This table holds calculated defect formation energy and maximum shift of a host atom for 11 hydrogen interstitials. The calculations used PBE+D3(BJ) and were run in the unnamed plane-wave code.

```
crystal	crystal structure	defect	defect formation energy (eV)	max. shift of a host atom (Å)
Nb2Se3S	P-6m2	H interstitial, cell of 37 atoms	-0.7	0.05
NbWSeS3	P3m1	H interstitial, cell of 25 atoms	-0.5	0.04
NbWMo2S8	Cm	H interstitial, cell of 25 atoms	-0.2	0.04
TiCl3	R-3	H interstitial, cell of 33 atoms	0.5	0.32
W3MoTe4S4	Pm	H interstitial, cell of 25 atoms	0.7	0.22
Hf3Se5S	P3m1	H interstitial, cell of 37 atoms	0.8	0.11
Zr2Hf3Se10	P-3m1	H interstitial, cell of 46 atoms	1.0	0.15
As	R-3m	H interstitial, cell of 33 atoms	1.1	0.41
SnO	P4/nmm	H interstitial, −0.75% biaxial strain in the (001) plane, cell of 33 atoms	1.2	0.48
GaSe	P-6m2	H interstitial, cell of 33 atoms	1.4	0.34
Bi2SO5	Aem2	H interstitial, cell of 33 atoms	2.3	1.02
```

I split the table into the 3 crystals that contain niobium and the others. The mean maximum shift of a host atom is 0.04 Å in the first group and 0.38 Å in the second. Crystals with a larger maximum shift of a host atom mostly have a higher defect formation energy as well. The H interstitial in TiCl3 does not follow this: its maximum shift of a host atom is larger than that of the H interstitial in Hf3Se5S (0.32 Å against 0.11 Å), yet its defect formation energy is lower (0.5 eV against 0.8 eV).